# The formation energy and lattice parameter a of crystals of space group P-6 that contain boron

The following table contains the formation energy and lattice parameter a of 8 crystals of space group P-6 that contain boron. These values were obtained by calculation with PBEsol, run in VASP 6.6.1.

| crystal | formation energy (eV/atom) | a (Å) |
|---|---|---|
| Nb3B3N8 | −0.63 | 7.6177 |
| Ta3B3N8 | −0.67 | 7.6097 |
| Sc6SiSnB | −0.49 | 7.4909 |
| V3B3N8 | −0.69 | 7.4293 |
| TlPd6BBi | −0.20 | 7.1609 |
| InPd6BBi | −0.30 | 7.1236 |
| ZnPd6BBi | −0.27 | 7.0307 |
| Cr6SiSnB | −0.06 | 6.4478 |

- Of the crystals in the table, Nb3B3N8 had the largest lattice parameter a, at 7.6177 Å, and Cr6SiSnB the smallest, at 6.4478 Å.
- A smaller lattice parameter a was usually found in the crystals whose formation energy was higher.
- One exception was Nb3B3N8, whose formation energy of −0.63 eV/atom was higher than the −0.69 eV/atom of V3B3N8, while its lattice parameter a, 7.6177 Å, was larger than that of V3B3N8, 7.4293 Å.
- The series V3B3N8 7.4293 Å, Nb3B3N8 7.6177 Å, Ta3B3N8 7.6097 Å differed only in one element, taken from successive rows of the same group, yet the lattice parameter a went up at some steps and down at others.